We computed the maximum atomic spin moment and gap between filled and empty levels of 8 point defects in crystals that contain titanium with LDA in GPAW. The values are listed below. The crystal structures used here had been relaxed beforehand with PBE.

```
crystal    crystal structure                                                                               defect  max. spin moment of an atom (μB)  gap between filled and empty levels (eV)
ZrHf2TiO8                 Pm                                                           Cl-doped, cell of 24 atoms                             0.107                                      0.26
HfTiSi2O8               Cmmm                                                     F interstitial, cell of 25 atoms                             0.229                                      0.08
KNaTiF6                F-43m                                                           Ba-doped, cell of 36 atoms                             0.210                                      0.00
BaTiTe2H2               Pmm2  H vacancy (1-fold site), +0.75% biaxial strain in the (100) plane, cell of 23 atoms                             0.473                                      0.00
TiO2                I4_1/amd                                       25% N, +2.4% biaxial strain in the (001) plane                             0.264                                      0.00
SrTi2PbO6               Pmm2                                                                              8.33% N                             0.241                                      0.36
BaSrTi2O6                 Cm                                                                              16.7% N                             0.281                                      0.00
TiWBi2O8                  C2                                           Bi vacancy (site 1 of 2), cell of 23 atoms                             0.294                                      0.29
```

Knowing the maximum atomic spin moment of a crystal in this set tells one little about its gap between filled and empty levels.